Crystals of space group I4/m: minimum direct gaps

GPAW calculations at the HSE06@PBE level gave the minimum direct gaps of 9 crystals of space group I4/m shown in the table. Structural relaxation had been carried out beforehand with PBEsol. The column of mean atomic mass is derived from the formula of each crystal rather than calculated.

| crystal | minimum direct gap (eV) | mean atomic mass (u) |
|---|---|---|
| Pb5TeS4 | 0.55 | 129 |
| HfSnO3 | 2.41 | 69 |
| HfGeO3 | 3.01 | 60 |
| Ba2WPbO6 | 3.17 | 76 |
| HfPbO3 | 3.39 | 87 |
| Ba2CaMoO6 | 4.12 | 51 |
| Sr2YTaO6 | 5.82 | 54 |
| Sr2TaGaO6 | 6.02 | 52 |
| K4NaCl5 | 6.49 | 36 |

A larger minimum direct gap usually goes together with a lower mean atomic mass in this table. This does not hold for HfPbO3 and HfSnO3: HfPbO3 has the larger minimum direct gap of the two, 3.39 eV compared with 2.41 eV, while its mean atomic mass of 87 u is higher than the 69 u of HfSnO3. In the series HfGeO3 3.01 eV, HfSnO3 2.41 eV, HfPbO3 3.39 eV, one element is replaced by the next one down its group, but the minimum direct gap does not change in one direction throughout. Averaged over the 3 crystals that contain lead, the minimum direct gap is 2.37 eV, compared with 4.64 eV for the remaining crystals. The minimum direct gap is largest for K4NaCl5 (6.49 eV) and smallest for Pb5TeS4 (0.55 eV).